Table of density of states near the Fermi level and Fermi velocity for crystals of space group Pmm2

The table covers 8 crystals of space group Pmm2. Its columns give the density of states near the Fermi level and Fermi velocity. Every value comes from a calculation with PBE in FLEUR MaX-R8.1. Relaxation of the structures was done first, with PBEsol.

```
crystal	DOS within 0.2 eV of the Fermi level (states/eV per atom)	mean Fermi velocity (×10⁵ m/s)
TaNbGe2	0.4	6.308
MnNi2Pt	1.0	2.429
TiNbSi2	0.6	4.600
TiTaSiGe	0.6	4.958
FeCo3	1.1	2.237
Ti2AuPd	1.1	2.664
ZrVSiGe	0.8	3.098
Mg2ScTa	1.0	2.885
```

Crystals with a higher Fermi velocity mostly have a lower density of states near the Fermi level. Ti2AuPd is an exception. Its Fermi velocity is higher than that of MnNi2Pt, 2.664 ×10⁵ m/s against 2.429 ×10⁵ m/s. Yet its density of states near the Fermi level is higher, 1.1 states/eV per atom against 1.0 states/eV per atom. Averaged over the 3 crystals that contain germanium, the density of states near the Fermi level is 0.6 states/eV per atom. Averaged over the others, it is 1.0 states/eV per atom.